Calculated band gap and mean nearest-neighbour distance of crystals that contain sulfur

Using r2SCAN in VASP, we obtained the band gap and mean nearest-neighbour distance of 6 crystals that contain sulfur. The table shows them.

```
crystal    structure  band gap (eV)  mean nearest-neighbour distance (Å)
CaPdS2O         Cmcm            0.0                                2.195
Mg2AlAgS4       Aem2            2.2                                2.330
NbMoS4        Pmn2_1            0.0                                2.393
Ag8S            Immm            0.0                                2.555
InAgS2          R-3m            0.4                                2.682
Hg2SeS          Pmmn            0.0                                2.761
```

Mean nearest-neighbour distance and band gap vary without a clear pattern across the table.